This table gathers calculated substitution energy and distance to the site's neighbours for 13 point defects in crystals that contain carbon. The calculations were done in VASP with r2SCAN.

```
crystal	crystal structure	defect	substitution energy (eV)	mean distance to neighbours (Å)
Ti2CN	I4_1/amd	As-doped, cell of 32 atoms	5.357	2.3444
TiSiC2	P6_3mc	Ga-doped, cell of 32 atoms	2.158	2.0424
Zr2CN	R-3m	Cl-doped, cell of 32 atoms	1.275	2.5416
YC2	I4/mmm	Hf-doped, cell of 24 atoms	1.166	2.5076
ZrTiCN	P4mm	B-doped, cell of 32 atoms	0.903	2.2414
Hf2InC	P6_3/mmc	P-doped, cell of 32 atoms	0.771	2.4262
HfTi3C3N	R3m	Zr-doped, cell of 32 atoms	0.334	2.2521
NbSi3C4	P3m1	Al-doped, cell of 32 atoms	0.175	1.9951
WMo2C3	P-6m2	V-doped, cell of 24 atoms	0.025	2.1730
TaNbC	P3m1	Hf-doped, cell of 27 atoms	-0.249	2.2542
MoSiC2	P6_3mc	As-doped, cell of 32 atoms	-0.419	2.4592
Ta2C	CdI2 type	N-doped, cell of 27 atoms	-0.867	2.1942
Hf4BC3	Pm-3m	O-doped, cell of 32 atoms	-5.937	2.3352
```

In this table the distance to the site's neighbours and the substitution energy are not related in any clear way. As-doped Ti2CN (2.3444 Å) and O-doped Hf4BC3 (2.3352 Å) match closely in distance to the site's neighbours. In substitution energy they are clearly apart, with 5.357 eV and −5.937 eV. All defects are neutral, and their energies refer to atoms exchanged with the pure elements.